## Calculated density, mean nearest-neighbour distance and density of states near the Fermi level of crystals that contain tantalum

Listed below are 6 crystals that contain tantalum with their density, mean nearest-neighbour distance and density of states near the Fermi level, calculated in VASP 6.6.1 at the PBE+SOC level.

| crystal | structure | density (g/cm³) | mean nearest-neighbour distance (Å) | DOS within 0.2 eV of the Fermi level (states/eV per atom) |
|---|---|---|---|---|
| TaC | WC type | 13.778 | 2.2762 | 0.80 |
| TaW3 | Ama2 | 18.171 | 2.6276 | 0.64 |
| TaW2 | I4/mmm | 18.270 | 2.7624 | 0.43 |
| TaW2Mo | F-43m | 16.337 | 2.7710 | 0.43 |
| TaNbW2 | F-43m | 15.726 | 2.8020 | 0.69 |
| Ta3Ag | Cu3Au type | 15.018 | 2.9410 | 1.21 |

Ordering the crystals by density of states near the Fermi level shows that the density is generally lower where the density of states near the Fermi level is higher. TaW3 and TaW2Mo depart from this tendency. The density of states near the Fermi level of TaW3 is higher (0.64 states/eV per atom against 0.43 states/eV per atom), but its density is higher (18.171 g/cm³ against 16.337 g/cm³).